**Crystals that contain niobium: longitudinal speed of sound, Poisson's ratio and Debye temperature**

The longitudinal speed of sound, Poisson's ratio and Debye temperature below are computed values. We got them with PET-OMat-S in UPET, for 10 crystals that contain niobium.

```
crystal     structure  longitudinal speed of sound (km/s)  Poisson's ratio  elastic Debye temperature (K)
Nb3W             P2/m                               4.584            0.441                            193
NbVC             P3m1                               6.711            0.338                            477
NbRuMo2       Heusler                               5.739            0.336                            379
NbMo3          P4/mmm                               6.033            0.326                            403
TaNb2W5C6          Pm                               5.924            0.318                            448
YNbFe4          F-43m                               4.849            0.316                            344
Ta7NbN8         P-6m2                               6.427            0.281                            533
TaNbP4             Cm                               6.151            0.237                            471
TaNb2MoAs8         Pm                               5.222            0.224                            390
NbSi2          P6_222                               7.753            0.210                            629
```

Now compare the Debye temperature with the longitudinal speed of sound. A higher Debye temperature mostly comes with a higher longitudinal speed of sound. The trend isn't perfect. Compare TaNb2W5C6 with NbMo3. Debye temperature: 448 K and 403 K. Longitudinal speed of sound: 5.924 km/s and 6.033 km/s. So TaNb2W5C6 has the higher Debye temperature, but its longitudinal speed of sound is lower. For the longitudinal speed of sound, the two ends are NbSi2 at 7.753 km/s and Nb3W at 4.584 km/s.